With PBEsol in SIESTA 5.4.2, the electron affinity and ionisation energy were calculated for 7 single layers. The table collects the results. Before these calculations, the crystal structures had been relaxed with PBE.

| crystal | electron affinity (eV) | ionisation energy (eV) |
|---|---|---|
| SiP | 3.864 | 5.7 |
| Si5GeP6 | 3.894 | 5.7 |
| GeP | 3.947 | 5.6 |
| SiGe5P6 | 4.074 | 5.6 |
| ZrHf3Te4Se4 | 4.816 | 4.8 |
| CrMoGe2Te6 | 4.826 | 5.0 |
| Ta2W2Te4Se3S | 5.116 | 5.2 |

A larger electron affinity usually comes with a lower ionisation energy in this table, with some exceptions. Against this tendency, Ta2W2Te4Se3S has a larger electron affinity than ZrHf3Te4Se4 (5.116 eV against 4.816 eV) but a higher ionisation energy (5.2 eV against 4.8 eV). Of the entries, 3 contain tellurium. Their mean electron affinity is 4.919 eV, while the remaining crystals average 3.945 eV.